This table holds distance to the site's neighbours and density of states near the Fermi level of 13 tin-doped crystals, each computed with PBE using VASP.

```
crystal   crystal structure                      defect  mean distance to neighbours (Å)  DOS within 0.4 eV of the Fermi level (states/eV per atom)
WSi2                 I4/mmm  Sn-doped, cell of 27 atoms                            2.719                                                      0.149
AlInSbN                 R3m  Sn-doped, cell of 28 atoms                            2.721                                                      0.250
PtSb2                  Pa-3  Sn-doped, cell of 24 atoms                            2.759                                                      0.265
Ti2CN                P4/mmm  Sn-doped, cell of 32 atoms                            2.214                                                      0.311
PdAs2                  Pa-3  Sn-doped, cell of 24 atoms                            2.639                                                      0.335
Al4CuPt                I422  Sn-doped, cell of 24 atoms                            3.078                                                      0.365
Zr2Ti3N5               C2/m  Sn-doped, cell of 30 atoms                            2.215                                                      0.407
MoN                P6_3/mmc  Sn-doped, cell of 32 atoms                            2.396                                                      0.424
TiTaAl4                Imma  Sn-doped, cell of 24 atoms                            2.883                                                      0.501
HfTaSi                 Fmmm  Sn-doped, cell of 36 atoms                            3.147                                                      0.525
Zr3MoN4               P-6m2  Sn-doped, cell of 32 atoms                            2.384                                                      0.595
NbAl2Ni               I-4m2  Sn-doped, cell of 36 atoms                            2.840                                                      0.837
Co                      fcc  Sn-doped, cell of 27 atoms                            2.601                                                      1.131
```

Across these entries the distance to the site's neighbours and the density of states near the Fermi level vary without a clear pattern between them. The density of states near the Fermi level ranges from 0.149 states/eV per atom for Sn-doped WSi2 to 1.131 states/eV per atom for Sn-doped Co.